Calculations with MACE-MPA-0 in MACE supply the mean nearest-neighbour distance and density of 10 crystals of space group R3m, and these values make up the table below.

```
crystal,mean nearest-neighbour distance (Å),density (g/cm³)
ZrGe2SnO6,2.0201,5.1
VWCN,2.0641,11.4
In2PN,2.2831,5.5
AlIn3Sb3N,2.3436,5.6
Al3In2As5,2.5204,4.4
ZnHgSe2,2.5464,6.5
ZrHfNi2Sn2,2.6415,9.0
MgMnSeS,2.6557,4.1
In5Sb2As2P,2.7007,5.3
MgHgPb3Te5,3.1345,7.6
```

No consistent connection between the density and the mean nearest-neighbour distance can be discerned in these data. Among these crystals, VWCN has the highest density and MgMnSeS the lowest. Averaged over the 4 crystals that contain indium, the density is 5.2 g/cm³. For the remaining crystals the mean is 7.3 g/cm³.